Calculated Fermi velocities for crystals of three elements

Calculated Fermi velocities for 7 crystals of three elements (r2SCAN, VASP). All crystal structures had first been relaxed with PBE. The mean atomic mass is not a calculated result but follows from the formula.

| crystal | structure | mean Fermi velocity (×10⁵ m/s) | mean atomic mass (u) |
|---|---|---|---|
| YPdGe | half-Heusler | 3.003 | 89.3 |
| ZrNbN2 | P4/mmm | 8.076 | 53.0 |
| Mn2WSn | Heusler | 2.953 | 103.1 |
| TaNbN2 | P4/mmm | 8.454 | 75.5 |
| HfNbN2 | P4/mmm | 8.507 | 74.9 |
| WMoN2 | P3m1 | 3.654 | 77.0 |
| CeCuBi | half-Heusler | 3.390 | 137.5 |

In crystals whose mean atomic mass is higher, the Fermi velocity is mostly lower. The trend fails for TaNbN2 and ZrNbN2. Although the mean atomic mass of TaNbN2 is higher (75.5 u, against 53.0 u), its Fermi velocity is higher, at 8.454 ×10⁵ m/s against 8.076 ×10⁵ m/s.